Crystals of four elements: degree of spin polarisation near the Fermi level, density and volume per atom

This page collects calculated values of degree of spin polarisation near the Fermi level, density and volume per atom for 10 crystals of four elements. All calculations were carried out in VASP 6.6.1 with PBEsol.

| crystal | structure | degree of spin polarisation (%) | density (g/cm³) | volume per atom (Å³) |
|---|---|---|---|---|
| FeOsBi2I2 | P2/m | 16.61 | 10.686 | 23.8 |
| DyZnPO | R-3m | 96.20 | 7.098 | 16.1 |
| Sr2CaOsO6 | Fm-3m | 46.72 | 6.035 | 13.8 |
| Fe4Co2NiPt | Cmmm | 55.78 | 10.726 | 11.5 |
| CaFePb2O4 | Pmmm | 53.83 | 7.796 | 15.3 |
| GaInCo6N2 | P4/mmm | 20.71 | 8.991 | 10.5 |
| SrCaMn2O5 | Pmmm | 33.41 | 4.967 | 11.8 |
| Sr2TaRuO6 | C2/m | 78.56 | 7.398 | 12.4 |
| Y2NiSnO6 | P4/mmm | 14.47 | 6.322 | 11.9 |
| Co3NiCu3Ag | P-6m2 | 62.56 | 9.572 | 11.6 |

Comparing the density with the degree of spin polarisation near the Fermi level across the table reveals no consistent pattern. The degree of spin polarisation near the Fermi level is highest for DyZnPO and lowest for Y2NiSnO6, with values of 96.20 % and 14.47 % respectively.